# Crystals that contain hafnium: effective electron mass and band gap

We calculated the effective electron mass and band gap of 16 crystals that contain hafnium with LDA, using GPAW. The results are shown in the table below. The mean atomic mass is given for reference. It follows from the formula and is not something the calculations produce.

| crystal | electron mass (mₑ) | mean atomic mass (u) | band gap (eV) |
|---|---|---|---|
| HfPtSi (half-Heusler) | 1.0 | 133.9 | 1.3 |
| Zr3HfPb4S12 (Pm) | 0.7 | 83.3 | 0.9 |
| BaHf2PbO6 (Amm2) | 1.0 | 79.8 | 3.7 |
| HfSnO3 (cubic perovskite) | 0.2 | 69.0 | 1.7 |
| HfSnO3 (R3m) | 0.4 | 69.0 | 2.7 |
| Ba2ZrHfO6 (P4/mmm) | 0.5 | 64.0 | 3.3 |
| BaCaHf2O6 (P4mm) | 0.5 | 63.0 | 3.4 |
| BaSrHfSnO6 (P4mm) | 0.3 | 61.8 | 2.8 |
| SrHfTiPbO6 (F-43m) | 0.6 | 61.7 | 2.6 |
| Hf3TiSi2C6 (P31m) | 0.3 | 59.3 | 0.5 |
| MgHf2ZnO6 (R3) | 1.6 | 54.3 | 4.5 |
| Hf3Si3N8 (R3) | 1.0 | 52.3 | 2.7 |
| Y2HfSiO7 (Cm) | 0.5 | 45.1 | 4.6 |
| Zr2HfTiO8 (P1) | 2.3 | 44.7 | 2.9 |
| HfTiMn2O6 (R3) | 1.3 | 43.2 | 0.6 |
| HfSi4GeN8 (R3m) | 0.4 | 34.0 | 1.4 |

The crystal with the largest effective electron mass is Zr2HfTiO8 (2.3 mₑ), and the one with the smallest effective electron mass is HfSnO3 (cubic perovskite) (0.2 mₑ). In this table, the band gap and the effective electron mass do not seem to be related in any clear way. Taking the mean effective electron mass over the 3 crystals that contain tin gives 0.3 mₑ. For the remaining crystals, the mean is 0.9 mₑ.